Values of distance to the site's neighbours and maximum gap near the Fermi level for a set of point defects in crystals that contain magnesium

Here we have 12 point defects in crystals that contain magnesium. For each one the table gives the distance to the site's neighbours and maximum gap near the Fermi level. These are calculated values, from r2SCAN runs in VASP.

| crystal | crystal structure | defect | mean distance to neighbours (Å) | max. gap near the Fermi level (eV) |
|---|---|---|---|---|
| Mg2SiGeN4 | Pc | 6.25% S | 2.206 | 3.646 |
| MgS | rock salt | As-doped, cell of 32 atoms | 2.652 | 2.766 |
| MgZnO2 | P3m1 | 25% Al | 1.799 | 2.525 |
| MgCr2O4 | I4_1/amd | Zn-doped, cell of 28 atoms | 1.963 | 2.378 |
| Mg2C3 | Pnnm | Y-doped, cell of 40 atoms | 2.421 | 1.710 |
| Mg2CdSe2S | Cmc2_1 | 8.33% As | 2.625 | 1.581 |
| MgTe | wurtzite | Ge-doped, cell of 36 atoms | 2.736 | 1.556 |
| MgCuO2 | P2_1/m | In-doped, cell of 32 atoms | 2.126 | 1.118 |
| MgSe2 | Pa-3 | Br-doped, cell of 24 atoms | 2.772 | 0.996 |
| Li2Mg2BiAs | P-4m2 | 25% Sn | 2.827 | 0.538 |
| Mg2ZnCdS2O2 | Pm | 25% N | 2.045 | 0.347 |
| MgTiN2 | Pnma | 12.5% V | 1.999 | 0.313 |

Which crystal has the largest distance to the site's neighbours? It is Li2Mg2BiAs with 25% Sn, at 2.827 Å. The smallest belongs to MgZnO2 with 25% Al, at 1.799 Å. Look at the maximum gap near the Fermi level and distance to the site's neighbours columns side by side. No clear trend appears in this set. In this table, 4 crystals contain oxygen. Their mean distance to the site's neighbours is 1.983 Å. The remaining crystals average 2.530 Å.